# Crystals that contain oxygen: volume per atom and density

For 15 crystals that contain oxygen I give here the volume per atom and density. The values come from my own calculations with PW91, run in VASP. Mean atomic masses are taken from the formula of each crystal. They are not calculated results.

| crystal | volume per atom (Å³) | mean atomic mass (u) | density (g/cm³) |
|---|---|---|---|
| MgTiO3 (R-3) | 10.5 | 24.03 | 3.8 |
| Sc2AlGaO6 (P-6m2) | 11.0 | 28.26 | 4.3 |
| Cr2MoO9 (Cmmm) | 13.7 | 28.66 | 3.5 |
| Na2NbZnO4 (P-6m2) | 14.4 | 33.53 | 3.9 |
| ZrGeO4 (P-4m2) | 11.0 | 37.98 | 5.7 |
| LaVO4 (I4_1/amd) | 15.5 | 42.31 | 4.5 |
| K2PdO2 (Immm) | 17.8 | 43.32 | 4.0 |
| RuO2 (rutile) | 10.7 | 44.36 | 6.9 |
| CaCdO2 (P4/mmm) | 15.0 | 46.12 | 5.1 |
| BaTiO3 (R3m) | 13.5 | 46.64 | 5.7 |
| InCuO2 (R-3m) | 14.2 | 52.59 | 6.1 |
| In2CdO4 (spinel) | 14.5 | 58.01 | 6.7 |
| Ba3SrTa2O9 (P-3m1) | 16.0 | 67.03 | 7.0 |
| BaSnCO (P3m1) | 21.1 | 71.01 | 5.6 |
| LaAgSO (P3m1) | 22.3 | 73.71 | 5.5 |

Where one crystal has a higher mean atomic mass than another, its volume per atom is usually larger too. RuO2 has a higher mean atomic mass than Cr2MoO9 (44.36 u against 28.66 u), yet its volume per atom is smaller: 10.7 Å³ against 13.7 Å³. No crystal here exceeds the volume per atom of LaAgSO, which is 22.3 Å³, and none falls below that of MgTiO3, which is 10.5 Å³.